## Data brief on crystals that contain tungsten: band gaps

I ran G0W0@r2SCAN calculations in VASP on 9 crystals that contain tungsten, and the table below collects their band gaps. Before these calculations, all structures were relaxed with r2SCAN. The column for mean atomic mass is derived from each formula, not computed.

```
crystal	structure	mean atomic mass (u)	band gap (eV)
BaWO4	I4_1/a	64.2	7.21
CaWO4	I4_1/a	48.0	6.33
BaWS4	I4_1/a	74.9	2.96
BaWSe4	I4_1/a	106.2	2.14
CaWS4	I4_1/a	58.7	2.07
MgWN2	P6_3/mmc	59.0	1.60
W3MoO12	I4mm	52.5	1.09
MgZnW2N4	Imm2	64.2	1.05
MgZn3W4N8	C2/m	66.7	0.90
```

In this table, the mean atomic mass and the band gap show no clear relation. Down the group, the band gap drops step by step: BaWO4 7.21 eV, BaWS4 2.96 eV, BaWSe4 2.14 eV.